The table lists ionisation energy, electron affinity and minimum direct gap for 15 films that contain barium, calculated with PBE in CP2K. Geometries come from an earlier relaxation with PBEsol.

```
crystal            crystal structure                     film  ionisation energy (eV)  electron affinity (eV)  minimum direct gap (eV)
BaSr4O5(010)                    Immm                   10.4 Å                   3.420                   0.957                     2.46
BaCO3(100)                      C2/m                    6.7 Å                   5.394                   1.471                     3.92
BaSrI2F2(010)                 P2_1/m                    6.8 Å                   5.574                   1.515                     4.08
BaCSNCl(010)                  P2_1/m                    9.1 Å                   5.706                   1.711                     4.05
BaNaP(10-10)                   P-62m                   20.4 Å                   2.326                   1.746                     0.58
BaMgGe(100)                   P4/nmm                    4.6 Å                   2.029                   1.761                     0.39
BaSrSnO4(001)                      –  13 Å, Sr at the surface                   4.487                   1.991                     2.50
BaSrHf2O6(100)                 I-42m                   11.6 Å                   5.930                   2.178                     3.83
BaLiBi(11-20)                  P-6m2                    9.7 Å                   2.761                   2.575                     0.19
BaSeO3(010)                   P2_1/m                   11.3 Å                   6.090                   2.601                     3.49
BaSnPbO4(001)                      –  13 Å, Pb at the surface                   5.053                   2.738                     2.80
BaZnAsF(100)                  P4/nmm                    6.3 Å                   3.479                   2.819                     0.93
BaSrHgAs2(11-20)                P3m1                    6.9 Å                   3.892                   2.905                     1.00
BaTiNi2Sb2(11-20)                R3m                    4.3 Å                   3.423                   3.058                     0.40
BaTiAg2Se4(010)                 I222                    3.7 Å                   5.617                   4.152                     1.73
```

On the whole, ionisation energy follows minimum direct gap: the larger the minimum direct gap, the higher the ionisation energy, with exceptions. Compare BaSrI2F2(010) and BaSeO3(010). BaSrI2F2(010) has a larger minimum direct gap (4.08 eV vs 3.49 eV), but its ionisation energy is lower: 5.574 eV vs 6.090 eV.